Calculated formation energy, volume per atom and density of crystals of space group C2/m

Values of formation energy, volume per atom and density are given for 9 crystals of space group C2/m. They were obtained from PET-MAD-S 1.6 calculations run in UPET 0.3.1.

\begin{tabular}{lrrr}
\hline
crystal & formation energy (eV/atom) & volume per atom (Å³) & density (g/cm³) \\
\hline
CdPb5Te6 & -0.5037 & 33.889 & 7.8 \\
SrCaCd4Sb4 & -0.6190 & 29.801 & 5.9 \\
Sn2Pb3S5 & -0.5905 & 26.000 & 6.5 \\
SiSn3Se8 & -0.2149 & 25.410 & 5.5 \\
Ca4NbBiS8 & -1.5084 & 25.296 & 3.4 \\
Au3PdSn2 & -0.0891 & 20.445 & 12.7 \\
Cu3AuSn4 & -0.0202 & 19.758 & 9.1 \\
In3Cu2 & 0.1084 & 19.171 & 8.2 \\
Ba2GeSnF12 & -3.3908 & 14.477 & 5.0 \\
\hline
\end{tabular}

The table shows a broad positive relation between density and formation energy: a higher density usually accompanies a higher formation energy. A deviation: Sn2Pb3S5 has density 6.5 g/cm³ and formation energy -0.5905 eV/atom, while SiSn3Se8 has density 5.5 g/cm³ and formation energy -0.2149 eV/atom. Although the density of Sn2Pb3S5 is higher, its formation energy is lower. Extremes of density: maximum 12.7 g/cm³ (Au3PdSn2), minimum 3.4 g/cm³ (Ca4NbBiS8).